**Calculated volume per atom and band gap of crystals that contain strontium**

The calculations used LDA in GPAW and cover 9 crystals that contain strontium. For each, the table gives the volume per atom and band gap.

```
crystal,structure,volume per atom (Å³),band gap (eV)
Sr2ZrSnO6,P4/mmm,13.3,4.0
SrCaZnN2,Cmcm,16.6,0.9
SrSi2,P4_332,22.2,0.0
SrGa2,P6/mmm,24.3,0.0
SrAl2Si2,P-3m1,21.6,0.0
SrRh2,cubic Laves,18.1,0.0
SrIr2,cubic Laves,18.2,0.0
SrLaGe4,P6/mmm,23.4,0.0
SrPtGe3,I4mm,19.7,0.0
```

The band gap mostly decreases as the volume per atom increases, so a larger volume per atom usually means a smaller band gap. Across the table, the volume per atom spans from 13.3 Å³ for Sr2ZrSnO6 up to 24.3 Å³ for SrGa2.